Crystals that contain tin: effective electron mass, band gap and effective hole mass

The table listed the effective electron mass, band gap and effective hole mass of 7 crystals that contain tin, calculated with r2SCAN+rVV10 in VASP. The crystal structures had been relaxed beforehand with r2SCAN. The column of mean atomic masses was obtained from the formulas, not from the calculations.

```
crystal           electron mass (mₑ)  mean atomic mass (u)  band gap (eV)  hole mass (mₑ)
WSnO4 (Pnna)                   2.872                 61.09           1.21           1.807
HfSnO4 (P-42_1m)               0.418                 60.20           3.27           1.689
SnSiO4 (I4_1md)                0.300                 35.13           3.24           1.403
Si2GeSnO8 (Immm)               0.329                 31.29           3.33           1.328
TiSnPb2O6 (R3m)                0.990                 67.70           2.94           0.766
SnC (P6_3mc)                   0.089                 65.36           1.02           0.227
Si2Ge3Sn (Cc)                  0.266                 65.46           0.60           0.127
```

Crystals with a larger band gap tended to have a lower mean atomic mass. The tendency did not hold for TiSnPb2O6 and SnC. With a larger band gap (2.94 eV against 1.02 eV), TiSnPb2O6 nevertheless had the higher mean atomic mass of the two (67.70 u against 65.36 u). HfSnO4 and Si2GeSnO8 had nearly the same band gap, 3.27 eV and 3.33 eV, but clearly different values of mean atomic mass, 60.20 u and 31.29 u. Si2GeSnO8 showed the largest band gap in the table (3.33 eV), while the smallest band gap, 0.60 eV, was found for Si2Ge3Sn.